For 10 scandium-doped crystals that contain oxygen, we calculated the distance to the site's neighbours, change in volume per atom and substitution energy with PBEsol, using VASP 6.6.1. The results are collected in the table below.

\begin{tabular}{lrrrrr}
\hline
crystal & crystal structure & defect & mean distance to neighbours (Å) & change in volume (\%) & substitution energy (eV) \\
\hline
ZrO2 & P4\_2/nmc & Sc-doped, cell of 24 atoms & 2.09 & -0.1 & 2.725 \\
Hf2GeSnO8 & Immm & Sc-doped, cell of 36 atoms & 2.09 & 0.1 & 2.577 \\
SrTiO3 & I4/mcm & Sc-doped, cell of 40 atoms & 2.05 & 1.8 & 1.765 \\
HfTiO4 & Pmc2\_1 & Sc-doped, cell of 24 atoms & 2.04 & 3.7 & 1.679 \\
YNbO4 & P2/c & Sc-doped, cell of 24 atoms & 2.27 & -2.5 & 0.967 \\
CaH2CClO3 & C2/m & Sc-doped, cell of 32 atoms & 2.28 & -3.6 & 0.856 \\
Lu2O3 & P-3m1 & Sc-doped, −1.5\% biaxial strain in the (0001) plane, cell of 30 atoms & 2.28 & -0.3 & 0.022 \\
Ba2ZrTaO6 & Fm-3m & Sc-doped, cell of 40 atoms & 2.13 & -0.4 & -0.955 \\
ZrNbO4 & P-4m2 & Sc-doped, −2.4\% biaxial strain in the (001) plane, cell of 24 atoms & 2.21 & 1.0 & -4.322 \\
Ga3InO6 & R3 & Sc-doped, cell of 40 atoms & 2.12 & -0.5 & -4.861 \\
\hline
\end{tabular}

Broadly, where the distance to the site's neighbours is larger, the change in volume per atom is smaller. The trend does not hold for Sc-doped Lu2O3 and Sc-doped Ga3InO6. Although the distance to the site's neighbours of Sc-doped Lu2O3 is larger (2.28 Å versus 2.12 Å), its change in volume per atom (−0.3 %) is larger than that of Sc-doped Ga3InO6 (−0.5 %).